Here we have 17 crystals of space group P3m1 that contain sulfur, and the table gives their minimum direct gaps as we calculate them with LDA in GPAW. Before these calculations, we relax the crystal structures with a different method, PBE+D3(BJ). We don't compute the mean atomic mass. It follows directly from the chemical formula.

```
crystal      mean atomic mass (u)  minimum direct gap (eV)
Hf2Se3S                    104.33                     1.11
Pt2SeS3                     94.22                     0.70
Mo2Te2SeS                   93.02                     1.03
Hf3Se2S4                    91.29                     1.13
W4SeS7                      86.56                     1.38
Hf3SeS5                     86.08                     1.19
In2SeS                      85.17                     0.25
Ga2In6Se5S3                 82.46                     0.25
ZrSn3Se6S2                  82.11                     0.73
Mo4Se7S                     80.72                     1.00
W2Mo2Se3S5                  79.73                     0.49
ZrSnSe2S2                   72.00                     1.14
W2Mo2SeS7                   71.91                     1.08
Ga8Se5S3                    65.55                     0.68
Ga2SeS                      62.62                     0.92
Zr3SeS5                     56.99                     0.92
Be3CS                       14.22                     2.30
```

W4SeS7 and In2SeS have almost the same mean atomic mass, 86.56 u and 85.17 u, but their minimum direct gap differs clearly: 1.38 eV against 0.25 eV. Minimum direct gap goes up and down with no clear relation to mean atomic mass in these crystals. If we split the table, the 3 crystals that contain gallium average 0.62 eV in minimum direct gap, while the rest average 1.03 eV.